Crystals that contain oxygen and their calculated volume per atom, maximum zone-centre phonon frequency without LO shift and formation energy

The following table summarizes the volume per atom, maximum zone-centre phonon frequency without LO shift and formation energy calculated for 12 crystals that contain oxygen, where every calculation used MACE-MPA-0+D3(BJ) in MACE 0.3.16.

| crystal | volume per atom (Å³) | max. phonon at Γ, no LO shift (cm⁻¹) | formation energy (eV/atom) |
|---|---|---|---|
| Pb2CO2 (I-4m2) | 16.8 | 512.2 | 0.1224 |
| ScGa3O6 (R3) | 10.3 | 655.1 | -2.4727 |
| ScGaO3 (R-3c) | 10.4 | 693.9 | -2.7702 |
| Sr2ZrSnO6 (I4/m) | 13.8 | 748.8 | -3.0121 |
| KHf2TiO6 (Amm2) | 13.9 | 770.1 | -3.1402 |
| Sr2HfPbO6 (Fm-3m) | 14.6 | 793.6 | -2.7402 |
| Ti3GeO8 (Cmmm) | 10.2 | 795.4 | -2.8681 |
| SrLaTaZnO6 (F-43m) | 12.9 | 853.8 | -2.9644 |
| LuScAl2O6 (I-42m) | 9.5 | 855.8 | -3.4386 |
| GeC3O8 (C2) | 9.2 | 1150.8 | -1.2001 |
| Na2C2SN2O (Pm) | 17.8 | 2200.1 | -0.7210 |
| LiBH8O7 (P-1) | 7.9 | 3654.7 | -1.4449 |

In this set of crystals, knowing the formation energy gives little indication of the volume per atom. Although ScGaO3 and Sr2HfPbO6 have nearly the same formation energy (-2.7702 eV/atom and -2.7402 eV/atom), their volumes per atom differ clearly, at 10.4 Å³ and 14.6 Å³. A mean formation energy of -0.5996 eV/atom is found for the 3 crystals that contain carbon, against -2.7613 eV/atom for the remaining crystals.